## Results for crystals of space group I-4m2: maximum atomic spin moment and formation energy

The table below lists the maximum atomic spin moment and formation energy of 8 crystals of space group I-4m2. All values were calculated with PBEsol in GPAW.

```
crystal    max. spin moment of an atom (μB)  formation energy (eV/atom)
KLiMnS2                                4.07                      -0.991
MnCoSb                                 3.18                      -0.029
LaCoCuSi2                              0.54                      -0.631
MnAuSb                                 3.95                       0.123
MnTeO                                  2.78                      -0.792
BaNbMnP2                               2.25                      -0.820
SrMnAgAs2                              3.55                      -0.449
NbMnC                                  2.16                      -0.083
```

The largest maximum atomic spin moment in the table belongs to KLiMnS2 (4.07 μB), and the smallest belongs to LaCoCuSi2 (0.54 μB). No consistent pattern links the maximum atomic spin moment to the formation energy here.